This table collects our EAM results for the maximum shift of a host atom and outward shift of the neighbours of 7 copper vacancies. We run all calculations in LAMMPS 22 Jul 2025.

| crystal | crystal structure | defect | max. shift of a host atom (Å) | mean outward shift of neighbours (Å) |
|---|---|---|---|---|
| Cu2AgPd | P4/mmm | Cu vacancy, cell of 31 atoms | 0.128 | 0.0 |
| AlCu6Ag7 | Pm | Cu vacancy (site 6 of 6), cell of 27 atoms | 0.083 | 0.0 |
| AlCu3 | P2_1/m | Cu vacancy (next to 5 Al and 7 Cu), cell of 31 atoms | 0.073 | 0.0 |
| Al7Cu | P2/m | Cu vacancy, cell of 31 atoms | 0.060 | 0.0 |
| NiCu | R-3m | Cu vacancy, cell of 31 atoms | 0.050 | 0.0 |
| AlCu | R-3m | Cu vacancy, cell of 31 atoms | 0.036 | 0.0 |
| Cu | hcp | Cu vacancy, cell of 35 atoms | 0.030 | 0.0 |

The maximum shift of a host atom is largest for the Cu vacancy in Cu2AgPd, at 0.128 Å, and smallest for the Cu vacancy in Cu, at 0.030 Å. The outward shift of the neighbours does not follow the maximum shift of a host atom in any clear way in this set.